The table lists formation energy, extinction coefficient at 193 nm, minimum direct gap and mean nearest-neighbour distance for 9 crystals that contain magnesium, calculated with HSE06 in VASP.

```json
[
  {"crystal": "Mg4ZnHgAs4 (P3m1)", "formation energy (eV/atom)": -0.50, "extinction coefficient at 193 nm": 2.62, "minimum direct gap (eV)": 0.82, "mean nearest-neighbour distance (Å)": 2.67},
  {"crystal": "MgGe2SeS2 (I4/mmm)", "formation energy (eV/atom)": -0.55, "extinction coefficient at 193 nm": 1.80, "minimum direct gap (eV)": 0.88, "mean nearest-neighbour distance (Å)": 2.68},
  {"crystal": "Mg2AsP7 (P1)", "formation energy (eV/atom)": -0.36, "extinction coefficient at 193 nm": 2.44, "minimum direct gap (eV)": 1.25, "mean nearest-neighbour distance (Å)": 2.27},
  {"crystal": "Mg4ZnSnO6 (P-3m1)", "formation energy (eV/atom)": -2.17, "extinction coefficient at 193 nm": 0.57, "minimum direct gap (eV)": 1.46, "mean nearest-neighbour distance (Å)": 2.15},
  {"crystal": "MgSiAs2 (I-42d)", "formation energy (eV/atom)": -0.41, "extinction coefficient at 193 nm": 2.54, "minimum direct gap (eV)": 1.84, "mean nearest-neighbour distance (Å)": 2.42},
  {"crystal": "Mg2SiSnAs4 (I-4)", "formation energy (eV/atom)": -0.41, "extinction coefficient at 193 nm": 2.39, "minimum direct gap (eV)": 1.91, "mean nearest-neighbour distance (Å)": 2.45},
  {"crystal": "MgSiP2 (I-42d)", "formation energy (eV/atom)": -0.49, "extinction coefficient at 193 nm": 2.65, "minimum direct gap (eV)": 2.00, "mean nearest-neighbour distance (Å)": 2.32},
  {"crystal": "Mg4ZnHgO6 (P-3m1)", "formation energy (eV/atom)": -2.10, "extinction coefficient at 193 nm": 0.39, "minimum direct gap (eV)": 2.60, "mean nearest-neighbour distance (Å)": 2.14},
  {"crystal": "MgSiO3 (Cmcm)", "formation energy (eV/atom)": -2.73, "extinction coefficient at 193 nm": 0.00, "minimum direct gap (eV)": 7.10, "mean nearest-neighbour distance (Å)": 1.84}
]
```

On the whole, the extinction coefficient at 193 nm is higher for crystals whose formation energy is higher. Not every pair fits. Although the formation energy of Mg2AsP7 is higher than that of MgSiP2 (-0.36 eV/atom, -0.49 eV/atom), its extinction coefficient at 193 nm, 2.44, is lower than the 2.65 of MgSiP2.

The extinction coefficient at 193 nm ranges from 0.00 for MgSiO3 to 2.65 for MgSiP2. Averaged over the 3 crystals that contain oxygen, the extinction coefficient at 193 nm is 0.32, against 2.41 for the rest.